# The minimum optical phonon frequency, maximum zone-centre phonon frequency without LO shift and mean nearest-neighbour distance of crystals of four elements

This table gives calculated values of the minimum optical phonon frequency, maximum zone-centre phonon frequency without LO shift and mean nearest-neighbour distance for 9 crystals of four elements, with every calculation done in UPET 0.3.1 at the PET-MAD-S 1.6 level.

| crystal | structure | min. optical phonon at Γ (cm⁻¹) | max. phonon at Γ, no LO shift (cm⁻¹) | mean nearest-neighbour distance (Å) |
|---|---|---|---|---|
| SrHfB2C2 | P-3m1 | 124 | 868.6 | 2.0231 |
| Ti2WMoO8 | Cm | 119 | 831.4 | 1.8593 |
| LiAlPF | P6_3mc | -152 | 721.6 | 2.0722 |
| Al2InBAs4 | P3m1 | 45 | 611.1 | 2.3535 |
| ScAg3Cl4F2 | I4/mmm | -49 | 582.3 | 2.3227 |
| WMoSi3Ge | Pm | 133 | 440.8 | 2.5825 |
| GeSb2Te2Se2 | Imm2 | -107 | 222.6 | 2.7003 |
| BaZnPdSb2 | P4/nmm | 52 | 170.8 | 2.9177 |
| InAuPdPt | Pmm2 | 75 | 166.2 | 2.8258 |

At 2.9177 Å, the mean nearest-neighbour distance of BaZnPdSb2 is the largest in the table, whereas Ti2WMoO8 has the smallest mean nearest-neighbour distance, with 1.8593 Å. In most cases, the crystals with a higher maximum zone-centre phonon frequency without LO shift are the ones whose mean nearest-neighbour distance is smaller, so the two properties tend to change in opposite directions. Not all crystals fit this pattern, as the case of SrHfB2C2 and Ti2WMoO8 shows: the maximum zone-centre phonon frequency without LO shift of SrHfB2C2 is higher (868.6 cm⁻¹ against 831.4 cm⁻¹), while its mean nearest-neighbour distance is larger (2.0231 Å against 1.8593 Å).

One thing to keep in mind when reading the table is that negative frequencies are really imaginary ones, so a structure that has them is not stable as it stands.